Electron affinity, minimum direct gap and ionisation energy for a set of films that contain magnesium

Each row gives electron affinity, minimum direct gap and ionisation energy for one of 10 films that contain magnesium. The values come from LDA calculations in CP2K. The crystal structures were relaxed beforehand with PBE.

```
crystal               crystal structure    film  electron affinity (eV)  minimum direct gap (eV)  ionisation energy (eV)
MgCd3O4(010)                         Cm   8.9 Å                   5.275                     0.85                    6.12
MgZnO2(010)                        C2/m   6.1 Å                   4.398                     0.88                    5.27
MgCdSe2(11-20)                     P3m1   6.5 Å                   4.076                     2.05                    6.13
MgSiN2(11-20)                      P3m1   4.7 Å                   4.019                     1.51                    5.51
MgGeN2(010)                      Pna2_1   6.7 Å                   3.858                     2.03                    5.74
MgZnSeS(11-20)                     P3m1   8.1 Å                   3.850                     2.40                    6.25
Mg2Zn3SnSe3S3(10-10)               P31m  12.1 Å                   3.697                     1.41                    5.10
Mg2ZnO3(001)                       Immm   9.1 Å                   3.445                     1.12                    4.57
MgTe(10-10)                    wurtzite   4.0 Å                   3.362                     2.76                    6.09
Mg5ZnO6(100)                       C2/m  19.2 Å                   2.296                     3.14                    5.29
```

Mg5ZnO6(100) and MgCd3O4(010) mark the two ends of the minimum direct gap range. The value is 3.14 eV for Mg5ZnO6(100) and 0.85 eV for MgCd3O4(010). The minimum direct gap and the electron affinity tend to move in opposite directions in this table. Compare MgCdSe2(11-20) with Mg2ZnO3(001). The minimum direct gap is 2.05 eV for MgCdSe2(11-20) and 1.12 eV for Mg2ZnO3(001). The electron affinity is 4.076 eV for MgCdSe2(11-20) and 3.445 eV for Mg2ZnO3(001), so MgCdSe2(11-20) has the larger electron affinity despite its larger minimum direct gap.